Using PBE as implemented in VASP 6.6.1, the maximum atomic spin moment and density of states near the Fermi level were calculated for 9 point defects in crystals that contain germanium. The results are shown below.

\begin{tabular}{lrrrr}
\hline
crystal & crystal structure & defect & max. spin moment of an atom (μB) & DOS within 0.4 eV of the Fermi level (states/eV per atom) \\
\hline
MnCo2Ge & Heusler & Ge-on-Co antisite, cell of 32 atoms & 3.1 & 0.41 \\
FeCu2GeS4 & I-42m & Ge vacancy, cell of 31 atoms & 3.1 & 0.48 \\
MnFe2Ge & R-3m & Mn vacancy, cell of 31 atoms & 2.6 & 0.86 \\
Mn2Al2GaGe & P4mm & Mn vacancy, cell of 23 atoms & 2.3 & 0.47 \\
LaCrGe3 & P6\_3/mmc & 16.7\% Ni & 1.9 & 0.45 \\
V4GeS8 & F-43m & S vacancy (4-fold site), cell of 25 atoms & 1.1 & 0.49 \\
VFeCoGe & F-43m & Ta-doped, cell of 32 atoms & 1.1 & 0.64 \\
Co3Ge2 & P-6m2 & As-doped, cell of 30 atoms & 0.9 & 1.05 \\
Co8Si3Ge & Pm & N interstitial, cell of 25 atoms & 0.7 & 0.89 \\
\hline
\end{tabular}

Splitting the table helps: the 3 crystals that contain manganese average 2.7 μB in maximum atomic spin moment, while the others average 1.5 μB. On the whole, the density of states near the Fermi level decreases as the maximum atomic spin moment increases. Not every pair follows this. Although the Ge vacancy in FeCu2GeS4 has a larger maximum atomic spin moment than LaCrGe3 with 16.7% Ni (3.1 μB against 1.9 μB), its density of states near the Fermi level is higher (0.48 states/eV per atom against 0.45 states/eV per atom).